## The formation energy, elastic constant C33 and elastic constant C44 of crystals of space group R-3m that contain nitrogen

For 9 crystals of space group R-3m that contain nitrogen, the formation energy, elastic constant C33 and elastic constant C44 were calculated with PBE using VASP 6.6.1, and the results are given in the following table.

| crystal | formation energy (eV/atom) | C33 (GPa) | C44 (GPa) |
|---|---|---|---|
| GeSnN2 | 0.584 | 214.91 | 55 |
| RbNbN2 | −0.594 | 235.41 | 46 |
| InBiN2 | 0.581 | 245.34 | 63 |
| Li7Au2N3 | −0.336 | 269.42 | 23 |
| Li7Cu2N3 | −0.351 | 272.40 | 24 |
| Sc3In2N5 | −0.992 | 354.21 | 85 |
| ScGaN2 | −0.919 | 404.33 | 74 |
| ZrSi5N8 | −0.808 | 440.49 | 168 |
| ScAlN2 | −1.488 | 492.58 | 132 |

On the whole, where the elastic constant C33 was higher, the formation energy was lower. This tendency did not hold for Li7Au2N3 and RbNbN2. Although Li7Au2N3 had the higher elastic constant C33 (269.42 GPa against 235.41 GPa), its formation energy of −0.336 eV/atom was higher than the −0.594 eV/atom of RbNbN2. For the 3 crystals in the table that contain scandium, the formation energy averaged −1.133 eV/atom. The remaining crystals averaged −0.154 eV/atom.